Calculated substitution energy, change in volume per atom and distance to the site's neighbours, lead-doped crystals

We calculate substitution energy, change in volume per atom and distance to the site's neighbours for 12 lead-doped crystals with PET-OMat-S, running UPET, and list the results below.

| crystal | crystal structure | defect | substitution energy (eV) | change in volume (%) | mean distance to neighbours (Å) |
|---|---|---|---|---|---|
| KAlF4 | I-4m2 | Pb-doped, cell of 48 atoms | 3.349 | 0.3 | 2.7119 |
| VCo2Sn | Heusler | Pb-doped, cell of 32 atoms | 1.522 | 0.8 | 2.6532 |
| In | bcc | Pb-doped, cell of 32 atoms | 0.024 | 0.9 | 3.3735 |
| WMo2 | C2/m | Pb-doped, cell of 36 atoms | 2.941 | 1.2 | 2.8364 |
| Ni3Sn2S2 | R-3m | Pb-doped, cell of 28 atoms | 0.246 | 1.5 | 2.8862 |
| AlGaIn2O6 | P-6m2 | Pb-doped, cell of 30 atoms | 2.433 | 2.1 | 2.3562 |
| Mg2Hg | Pnma | Pb-doped, cell of 24 atoms | 0.539 | 2.2 | 3.1306 |
| AlGaSbAs | Pmm2 | Pb-doped, cell of 32 atoms | 1.077 | 2.2 | 2.8575 |
| NbN | NiAs type | Pb-doped, cell of 36 atoms | 5.515 | 2.3 | 2.4399 |
| Al | I4/mmm | Pb-doped, cell of 36 atoms | 1.470 | 3.5 | 3.0102 |
| MgCu2GeTe4 | I-42m | Pb-doped, cell of 40 atoms | 0.641 | 3.6 | 3.1154 |
| LiH | R-3m | Pb-doped, −2.4% biaxial strain in the (111) plane, cell of 32 atoms | 4.597 | 8.0 | 2.2908 |

We see a general tendency for a higher substitution energy to go with a smaller distance to the site's neighbours. Compare Pb-doped KAlF4 with Pb-doped AlGaIn2O6: the substitution energy of Pb-doped KAlF4 is higher (3.349 eV against 2.433 eV), and still its distance to the site's neighbours is larger, at 2.7119 Å against 2.3562 Å. Pb-doped NbN has the highest substitution energy in the table, at 5.515 eV, and Pb-doped In the lowest, at 0.024 eV. All defects here are neutral. Their energies assume that atoms are exchanged with the pure elements.